The table summarizes the mean nearest-neighbour distance and maximum zone-centre phonon frequency without LO shift computed for 7 crystals that contain gallium, using the SevenNet-l3i5 method as implemented in SevenNet.

```
crystal	mean nearest-neighbour distance (Å)	max. phonon at Γ, no LO shift (cm⁻¹)
GaAuSO (P3m1)	2.191	334.7
Al3GaS6 (R-3)	2.394	417.6
AlGaSbP (R3m)	2.465	378.1
Zn3Ga2Pt3 (Pmm2)	2.630	216.3
GaAuSeS (R3m)	2.638	203.2
GaAlSb2 (Pmc2_1)	2.685	259.7
V2GaAg4Si (R-3m)	2.758	189.7
```

With 417.6 cm⁻¹, the maximum zone-centre phonon frequency without LO shift of Al3GaS6 is the highest in the set. The lowest maximum zone-centre phonon frequency without LO shift, 189.7 cm⁻¹, is calculated for V2GaAg4Si. A higher maximum zone-centre phonon frequency without LO shift is generally accompanied by a smaller mean nearest-neighbour distance, although the trend is not strict. This tendency is not followed by Al3GaS6 and GaAuSO. Although the maximum zone-centre phonon frequency without LO shift of Al3GaS6 is higher (417.6 cm⁻¹ against 334.7 cm⁻¹), its mean nearest-neighbour distance of 2.394 Å is larger than the 2.191 Å of GaAuSO. A mean maximum zone-centre phonon frequency without LO shift of 351.8 cm⁻¹ is found for the 3 crystals that contain aluminium, and of 236.0 cm⁻¹ for the others.